Each row of the table is one of 8 crystals with the rutile structure. The columns give the Young's modulus, lattice parameter c and minimum direct gap. All entries were obtained with PBEsol in Quantum ESPRESSO.

```json
[
  {"crystal": "CaF2", "Young's modulus (GPa)": 64.0, "c (Å)": 3.54, "minimum direct gap (eV)": 6.826},
  {"crystal": "CdF2", "Young's modulus (GPa)": 56.4, "c (Å)": 3.51, "minimum direct gap (eV)": 2.705},
  {"crystal": "HgH2", "Young's modulus (GPa)": 16.6, "c (Å)": 3.34, "minimum direct gap (eV)": 2.590},
  {"crystal": "MnF2", "Young's modulus (GPa)": 75.1, "c (Å)": 3.27, "minimum direct gap (eV)": 2.106},
  {"crystal": "ZnF2", "Young's modulus (GPa)": 96.0, "c (Å)": 3.13, "minimum direct gap (eV)": 3.443},
  {"crystal": "MgF2", "Young's modulus (GPa)": 130.7, "c (Å)": 3.06, "minimum direct gap (eV)": 6.879},
  {"crystal": "MgH2", "Young's modulus (GPa)": 80.8, "c (Å)": 3.01, "minimum direct gap (eV)": 4.400},
  {"crystal": "BeH2", "Young's modulus (GPa)": 161.9, "c (Å)": 2.30, "minimum direct gap (eV)": 4.299}
]
```

Sorted by Young's modulus, the table starts with HgH2 at 16.6 GPa. It ends with BeH2 at 161.9 GPa. In most pairs of crystals, the one with the higher Young's modulus has the smaller lattice parameter c. CaF2 and HgH2 go against this tendency. CaF2 has the higher Young's modulus, 64.0 GPa against 16.6 GPa. Yet its lattice parameter c is larger, 3.54 Å against 3.34 Å.